The table lists the elastic constant C11 and mean nearest-neighbour distance of 6 crystals of space group I4_1/amd that contain oxygen, calculated with PBE in Quantum ESPRESSO.

```json
[
  {"crystal": "SiO2", "C11 (GPa)": 450.60, "mean nearest-neighbour distance (Å)": 1.771},
  {"crystal": "NaLuO2", "C11 (GPa)": 241.62, "mean nearest-neighbour distance (Å)": 2.224},
  {"crystal": "NaLaO2", "C11 (GPa)": 153.49, "mean nearest-neighbour distance (Å)": 2.441},
  {"crystal": "HfO2", "C11 (GPa)": 347.68, "mean nearest-neighbour distance (Å)": 2.067},
  {"crystal": "ZrO2", "C11 (GPa)": 309.01, "mean nearest-neighbour distance (Å)": 2.083},
  {"crystal": "YTaO4", "C11 (GPa)": 222.80, "mean nearest-neighbour distance (Å)": 1.933}
]
```

The highest elastic constant C11 in the table belongs to SiO2, at 450.60 GPa, and the lowest to NaLaO2, at 153.49 GPa. Where the mean nearest-neighbour distance is larger, the elastic constant C11 is usually lower. Compare ZrO2 with YTaO4: the mean nearest-neighbour distance is 2.083 Å against 1.933 Å, while the elastic constant C11 is 309.01 GPa against 222.80 GPa, so ZrO2 has the higher elastic constant C11 despite the larger mean nearest-neighbour distance.